Below are the shear modulus and bulk modulus of 7 crystals that contain barium. They were calculated, not measured. The method was PBEsol, and the program was the unnamed code.

| crystal | structure | shear modulus (GPa) | bulk modulus (GPa) |
|---|---|---|---|
| BaAs | P-6m2 | 16.53 | 36 |
| BaLiP | P-62m | 16.60 | 40 |
| Ba2SrCaLi4Bi4 | C2/m | 24.77 | 32 |
| Ba2SiGeN4 | I-4 | 50.55 | 125 |
| BaSn2PbO6 | P4/mmm | 90.33 | 157 |
| Ba4Zr3SnO12 | P4/mmm | 97.33 | 160 |
| Ba2MnCrO6 | P4/mmm | 105.56 | 175 |

Crystals with a higher shear modulus mostly have a higher bulk modulus as well. Compare Ba2SrCaLi4Bi4 with BaAs. Ba2SrCaLi4Bi4 has the higher shear modulus of the two, 24.77 GPa against 16.53 GPa. Its bulk modulus is still lower, 32 GPa against 36 GPa. This pair is an exception. The highest bulk modulus in the table belongs to Ba2MnCrO6, with 175 GPa. The lowest belongs to Ba2SrCaLi4Bi4, with 32 GPa. Taken together, the 3 crystals that contain oxygen average 164 GPa in bulk modulus. The remaining crystals average 58 GPa.